Calculated with PBEsol in VASP, the band gaps of 8 crystals that contain magnesium are set out below. The geometries were taken from an earlier relaxation with PBE. The mean atomic mass requires no calculation, being determined by the formula.

| crystal | structure | band gap (eV) | mean atomic mass (u) |
|---|---|---|---|
| MgZn2Te3 | Pmm2 | 1.2 | 89.6 |
| MgSnO2 | Imma | 1.7 | 43.8 |
| MgZn2Se3 | Pmm2 | 1.4 | 65.3 |
| MgZn2S3 | Pmm2 | 2.2 | 41.9 |
| BaMgGa4 | Pmmm | 0.0 | 73.4 |
| MgCd | Pmma | 0.0 | 68.4 |
| MgCu2SnSe4 | C2/m | 0.0 | 73.2 |
| MgSnO2 | Pmm2 | 1.5 | 43.8 |

Where the band gap is larger, the mean atomic mass is generally lower. One departure from the tendency involves MgZn2Te3 and MgCd. Although MgZn2Te3 has the larger band gap of the two, at 1.2 eV against 0.0 eV, its mean atomic mass of 89.6 u is higher than the 68.4 u of MgCd. Going down the group, the band gap decreases steadily: MgZn2S3 2.2 eV, MgZn2Se3 1.4 eV, MgZn2Te3 1.2 eV. As is usual for PBEsol, the band gaps given here are likely to be smaller than those measured.